### Computed density of states near the Fermi level and work function of films with (100) faces

We calculated density of states near the Fermi level and work function for 7 films with (100) faces. The method was LDA and the program was CP2K. The results are collected in the table below. The crystal structures were relaxed beforehand with PBEsol, a different method from the one used for these values.

| crystal | crystal structure | film | DOS within 0.2 eV of the Fermi level (states/eV per atom) | work function (eV) |
|---|---|---|---|---|
| CaCo2P2(100) | I4/mmm | 5.7 Å | 0.5 | 4.209 |
| VMoC(100) | I-4m2 | 4.2 Å | 1.0 | 4.655 |
| CoNiSi4(100) | Pmmn | 7.5 Å | 0.4 | 5.157 |
| TiNiSi2(100) | Pmn2_1 | 7.6 Å | 0.5 | 4.459 |
| ZrAg(100) | P4/nmm | 3.4 Å | 1.2 | 3.816 |
| ZrTiSi2(100) | Pmn2_1 | 3.7 Å | 0.8 | 4.271 |
| NiGe(100) | Pnma | 10.7 Å | 0.4 | 4.665 |

On the whole, a higher density of states near the Fermi level goes with a smaller work function in this table. A few crystals may not follow this. Not every pair fits. Compare VMoC(100) (density of states near the Fermi level 1.0 states/eV per atom, work function 4.655 eV) with CaCo2P2(100) (density of states near the Fermi level 0.5 states/eV per atom, work function 4.209 eV). The density of states near the Fermi level is higher for VMoC(100), and yet the work function is larger. CoNiSi4(100) has the largest work function in the table, 5.157 eV. At the other end, ZrAg(100) has the smallest work function, 3.816 eV.